### Results for crystals of three elements: basal-plane Drude plasma energy, mean nearest-neighbour distance, c-axis product of resistivity and mean free path and density of states near the Fermi level

Using the unnamed code with PBEsol, we computed the basal-plane Drude plasma energy, mean nearest-neighbour distance, c-axis product of resistivity and mean free path and density of states near the Fermi level of 6 crystals of three elements. The table gives the values.

```
crystal            basal-plane Drude plasma energy (eV)  mean nearest-neighbour distance (Å)  c-axis product of resistivity and mean free path (×10⁻¹⁶ Ω m²)  DOS within 0.2 eV of the Fermi level (states/eV per atom)
NiCuSn (P3m1)                                     6.350                                2.508                                                            8.83                                                       0.56
In2CuAg (P-3m1)                                   8.738                                2.662                                                            8.85                                                       0.42
Ti2InCu (I4/mmm)                                  5.749                                2.790                                                           11.78                                                       1.24
TaWGe (P3m1)                                      4.482                                2.646                                                           12.53                                                       0.58
TaAlC2 (R-3m)                                     5.093                                2.172                                                           17.83                                                       0.16
SrPtAs (P6_3/mmc)                                 5.661                                2.735                                                           71.89                                                       0.65
```

The largest mean nearest-neighbour distance in the table was found for Ti2InCu, at 2.790 Å. The smallest mean nearest-neighbour distance was that of TaAlC2, at 2.172 Å. As a tendency, a higher density of states near the Fermi level went with a larger mean nearest-neighbour distance in this table. Comparing NiCuSn with In2CuAg gave an exception. NiCuSn had a higher density of states near the Fermi level, 0.56 states/eV per atom against 0.42 states/eV per atom, and still a mean nearest-neighbour distance that was smaller, 2.508 Å against 2.662 Å.